### Calculated band gaps of crystals that contain caesium

Calculated band gaps are given for 10 crystals that contain caesium, using HSE06@PBE as implemented in GPAW 26.7.0. Before the present calculations, each structure was relaxed with PBEsol. The mean atomic mass is not a calculated result but follows from the formula.

| crystal | band gap (eV) | mean atomic mass (u) |
|---|---|---|
| Cs2NaF3 (P-3m1) | 7.639 | 57.6 |
| CsCNO (Pnma) | 5.885 | 43.7 |
| Cs2AlAgF6 (Fm-3m) | 5.625 | 51.5 |
| CsSrBr3 (Cm) | 5.411 | 92.0 |
| Cs2LiBiCl6 (Fm-3m) | 4.556 | 69.4 |
| Cs2Pb2Br3F3 (Pmm2) | 3.659 | 97.7 |
| Cs2Te (antifluorite) | 2.650 | 131.1 |
| CsAuO (I4/mmm) | 2.573 | 115.3 |
| Cs2SnPbCl6 (P4/m) | 1.946 | 80.4 |
| Cs2LiBiBr6 (P4/mmm) | 1.722 | 96.1 |

With 7.639 eV, the band gap of Cs2NaF3 is the largest in the set. At the other end, Cs2LiBiBr6 has 1.722 eV. In general, band gap falls as mean atomic mass rises in this set. An exception is Cs2Pb2Br3F3, whose mean atomic mass of 97.7 u exceeds that of Cs2SnPbCl6 (80.4 u), yet whose band gap (3.659 eV) is larger than that of Cs2SnPbCl6 (1.946 eV). Among the 3 crystals that contain fluorine, the mean band gap is 5.641 eV. For all others it is 3.535 eV. Whether each of these crystals can be synthesised is not settled by such calculations. Some of them exist only on paper.